# The volume per atom and density of crystals that contain lanthanum from calculation

Here we turn to 13 crystals that contain lanthanum. Their volume per atom and density, as listed in the table, come from calculations with MACE-MPA-0+D3(BJ) performed in MACE 0.3.16. Only the mean atomic mass is independent of the calculations. It is obtained from the formula of each crystal.

| crystal | volume per atom (Å³) | mean atomic mass (u) | density (g/cm³) |
|---|---|---|---|
| LaAlH6 (R-3m) | 9.445 | 21.49 | 3.8 |
| LaSc3O6 (Imm2) | 12.522 | 36.98 | 4.9 |
| LaNb2AlO8 (C2) | 13.151 | 39.97 | 5.0 |
| NaLaZr2O6 (Amm2) | 14.316 | 44.03 | 5.1 |
| La2MgTiO6 (P2_1/c) | 12.209 | 44.60 | 6.1 |
| La2SO6 (C2/c) | 13.630 | 45.10 | 5.5 |
| LaYO3 (P-3m1) | 14.868 | 55.16 | 6.2 |
| CsLaZrHfO6 (Amm2) | 14.645 | 63.75 | 7.2 |
| LaIn2BiO6 (P-3m1) | 15.593 | 67.35 | 7.2 |
| LaYI2O2 (Imma) | 24.706 | 85.60 | 5.8 |
| La2AsN (R-3m) | 22.738 | 91.69 | 6.7 |
| La2GeI2 (R-3m) | 36.105 | 120.85 | 5.6 |
| LaPtBi (half-Heusler) | 26.916 | 180.99 | 11.2 |

Within this set, La2GeI2 shows the largest volume per atom and LaAlH6 the smallest. Crystals with a higher mean atomic mass tend to have a larger volume per atom as well. The tendency is not without exceptions. Thus La2MgTiO6 has a higher mean atomic mass than LaNb2AlO8 (44.60 u against 39.97 u), yet its volume per atom is smaller: 12.209 Å³ compared with 13.151 Å³. The 9 crystals that contain oxygen have a mean volume per atom of 15.071 Å³, compared with 23.801 Å³ for the rest.